Table below has 8 crystals of space group P3m1 that contain carbon. Columns: maximum zone-centre phonon frequency without LO shift and formation energy. All values calculated with MACE-MPA-0 in MACE 0.3.16.

| crystal | max. phonon at Γ, no LO shift (cm⁻¹) | formation energy (eV/atom) |
|---|---|---|
| VGeSnC | 597.95 | 0.606 |
| TiSi2SnC2 | 752.88 | 0.373 |
| Si3CO8 | 1330.95 | -2.345 |
| HfSnPbC | 570.22 | 0.663 |
| Si2SnC3 | 806.33 | 0.180 |
| Sn3CO8 | 1128.73 | -1.123 |
| Zr2Si3C5 | 754.62 | -0.039 |
| HfSi2SnC2 | 742.24 | 0.358 |

Si3CO8 has the highest maximum zone-centre phonon frequency without LO shift in the table, 1330.95 cm⁻¹. HfSnPbC has the lowest, 570.22 cm⁻¹. Formation energy and maximum zone-centre phonon frequency without LO shift tend to move in opposite directions here. There are exceptions. Not all pairs follow. For TiSi2SnC2, formation energy is 0.373 eV/atom and maximum zone-centre phonon frequency without LO shift is 752.88 cm⁻¹. For HfSi2SnC2, formation energy is 0.358 eV/atom and maximum zone-centre phonon frequency without LO shift is 742.24 cm⁻¹. So the higher formation energy comes with the higher maximum zone-centre phonon frequency without LO shift here.